The table below lists the band gap and volume per atom of 12 crystals that contain oxygen, all calculated with PBEsol in VASP.

```json
[
  {"crystal": "Sr2ZrMnO6", "structure": "P4/mmm", "band gap (eV)": 0.00, "volume per atom (Å³)": 12.599},
  {"crystal": "MgCo4NiO8", "structure": "F-43m", "band gap (eV)": 0.00, "volume per atom (Å³)": 9.223},
  {"crystal": "Ba4Zr3SnO12", "structure": "P4/mmm", "band gap (eV)": 2.82, "volume per atom (Å³)": 14.485},
  {"crystal": "Pr2TiZnO6", "structure": "Fm-3m", "band gap (eV)": 0.00, "volume per atom (Å³)": 11.682},
  {"crystal": "Sr2TaSnO6", "structure": "P4/mmm", "band gap (eV)": 0.00, "volume per atom (Å³)": 13.710},
  {"crystal": "ZrSi2O6", "structure": "C222", "band gap (eV)": 5.05, "volume per atom (Å³)": 17.186},
  {"crystal": "InCu7O4", "structure": "P2/m", "band gap (eV)": 0.00, "volume per atom (Å³)": 13.833},
  {"crystal": "Ti3SbO2", "structure": "P-3m1", "band gap (eV)": 0.00, "volume per atom (Å³)": 12.603},
  {"crystal": "Mg2ZnCuO4", "structure": "P4mm", "band gap (eV)": 0.00, "volume per atom (Å³)": 9.416},
  {"crystal": "ZnGeO2", "structure": "Pm", "band gap (eV)": 1.70, "volume per atom (Å³)": 14.184},
  {"crystal": "HfO2", "structure": "I4/m", "band gap (eV)": 3.90, "volume per atom (Å³)": 13.880},
  {"crystal": "LiAg2O6", "structure": "P321", "band gap (eV)": 0.00, "volume per atom (Å³)": 10.336}
]
```

Of all the crystals listed, ZrSi2O6 has the largest volume per atom and MgCo4NiO8 the smallest volume per atom: 17.186 Å³ and 9.223 Å³, respectively. As a rule, a larger band gap goes along with a larger volume per atom in this table, though it doesn't hold for every pair.

It doesn't hold for HfO2 and Ba4Zr3SnO12. With 3.90 eV against 2.82 eV, HfO2 has the larger band gap of the two, yet its volume per atom (13.880 Å³) is smaller than that of Ba4Zr3SnO12 (14.485 Å³). Split the table by whether the crystals contain zirconium: the 3 that do average 14.757 Å³ in volume per atom, the others 12.096 Å³.